This table reports calculated surface energy, mean nearest-neighbour distance and work function for 8 films with (100) faces. The calculations used optB88-vdW in CP2K.

| crystal | crystal structure | film | surface energy (J/m²) | mean nearest-neighbour distance (Å) | work function (eV) |
|---|---|---|---|---|---|
| Sr2Pb3(100) | P4/mbm | 16.9 Å | 0.585 | 3.3007 | 3.26 |
| SrPd2As2(100) | I4/mmm | 4.4 Å | 0.810 | 2.6124 | 4.19 |
| AuSnAs(100) | C2 | 13.3 Å | 0.533 | 2.6044 | 5.02 |
| SrSi2(100) | I4_1/amd | 8.8 Å | 0.910 | 2.6003 | 3.43 |
| ZrSi(100) | Pnma | 6.9 Å | 2.436 | 2.5793 | 3.09 |
| HfSi(100) | Pnma | 3.5 Å | 2.523 | 2.5530 | 3.40 |
| NiCu5(100) | C2/m | 4.1 Å | 1.551 | 2.4849 | 5.13 |
| PdSi(100) | Pnma | 11.1 Å | 1.723 | 2.4415 | 4.88 |

The data show a tendency for the mean nearest-neighbour distance to be smaller in crystals whose surface energy is higher. ZrSi(100) and NiCu5(100) run counter to this trend. The surface energy is 2.436 J/m² for ZrSi(100) and 1.551 J/m² for NiCu5(100), whereas the mean nearest-neighbour distance is 2.5793 Å and 2.4849 Å, so that the mean nearest-neighbour distance of ZrSi(100) is larger despite its higher surface energy. Averaged over the 4 crystals that contain silicon, the surface energy is 1.898 J/m². For the remaining crystals, the mean is 0.870 J/m². With 2.523 J/m², HfSi(100) shows the highest surface energy of the crystals listed, whereas AuSnAs(100) shows the lowest surface energy, 0.533 J/m².